# Computed data for films with (001) faces: surface energy and work function

For 18 films with (001) faces, the table gives the surface energy and work function as calculated with PBEsol in GPAW.

\begin{tabular}{lrrrr}
\hline
crystal & crystal structure & film & surface energy (J/m²) & work function (eV) \\
\hline
NbS2(001) & I4\_1/amd & 11.9 Å & 0.6 & 5.2 \\
Fe(001) & bcc & 5.6 Å & 3.0 & 4.1 \\
CsSi(001) & Cmcm & 9.7 Å & 0.4 & 1.9 \\
WMoSi4(001) & I4\_1/amd & 15.6 Å & 2.7 & 4.5 \\
CoSbS(001) & Pbca & 5.8 Å & 1.2 & 4.5 \\
WP(001) & Pnma & 6.2 Å & 2.5 & 4.9 \\
Ca2CuO3(001) & Immm & 12.0 Å & 0.8 & 2.7 \\
LiAlSi(001) & P4/nmm & 19.9 Å & 0.4 & 3.1 \\
NiW2(001) & I4/mmm & 8.3 Å & 3.6 & 4.0 \\
Pt2Mo(001) & Immm & 4.1 Å & 2.8 & 5.7 \\
GaInS3(001) & C2/m & 14.0 Å & 0.7 & 5.6 \\
HfTa2Ge6(001) & C222 & 20.5 Å & 2.2 & 4.3 \\
Ta3Si2Ge4(001) & C222 & 13.4 Å & 2.0 & 4.4 \\
In2Ni3Bi2(001) & C2/m & 10.2 Å & 0.7 & 4.0 \\
NbW2Si6(001) & Fmmm & 13.7 Å & 2.5 & 4.4 \\
GeSb(001) & rock salt & 5.7 Å & 0.3 & 4.6 \\
Al6Ni5Pd(001) & C2/m & 18.4 Å & 1.8 & 4.8 \\
InBi(001) & P4/nmm & 19.6 Å & 0.3 & 4.4 \\
\hline
\end{tabular}

Of all entries, Pt2Mo(001) has the largest work function and CsSi(001) the smallest work function, with 5.7 eV and 1.9 eV. For these crystals, work function and surface energy are not clearly related. Averaged over the 3 crystals that contain sulfur, the work function is 5.1 eV. The remaining crystals average 4.1 eV. A pair with similar work function but clearly different surface energy is Pt2Mo(001) (5.7 eV, 2.8 J/m²) and GaInS3(001) (5.6 eV, 0.7 J/m²).